**Calculated electron affinity and band gap for films with (11-20) faces**

For 10 films with (11-20) faces we calculated electron affinity and band gap with PBE+D3(BJ), using VASP 6.6.1, and collected the results in the table. All structures used here come from a prior relaxation with r2SCAN.

\begin{tabular}{lrrrr}
\hline
crystal & crystal structure & film & electron affinity (eV) & band gap (eV) \\
\hline
Cd2PI(11-20) & P3m1 & 8.7 Å & 3.91 & 1.355 \\
MgZnSe2(11-20) & P3m1 & 10.4 Å & 3.60 & 2.304 \\
In5Sb2P3(11-20) & R3m & 4.3 Å & 3.63 & 1.480 \\
Al5SbAs3P(11-20) & R3m & 4.0 Å & 3.67 & 1.942 \\
Al4Sb3As(11-20) & R3m & 10.7 Å & 4.31 & 0.607 \\
AlInSbP(11-20) & R3m & 4.3 Å & 3.62 & 1.683 \\
GaInAs2(11-20) & R3m & 8.3 Å & 3.91 & 1.029 \\
Al4GaSb5(11-20) & R3m & 4.3 Å & 3.68 & 1.400 \\
AlGaInAs3(11-20) & P3m1 & 8.2 Å & 3.92 & 1.166 \\
InN(11-20) & wurtzite & 7.1 Å & 4.78 & 0.508 \\
\hline
\end{tabular}

The band gap and the electron affinity tend to move in opposite directions: a larger band gap usually comes with a smaller electron affinity. The tendency does not hold for Al5SbAs3P(11-20) and In5Sb2P3(11-20). The band gap of Al5SbAs3P(11-20) is larger, at 1.942 eV against 1.480 eV, but its electron affinity is larger: 3.67 eV against 3.63 eV. The 4 crystals that contain phosphorus have a mean electron affinity of 3.71 eV. The others average 4.03 eV. InN(11-20) tops the table in electron affinity with 4.78 eV, while MgZnSe2(11-20) comes last with 3.60 eV.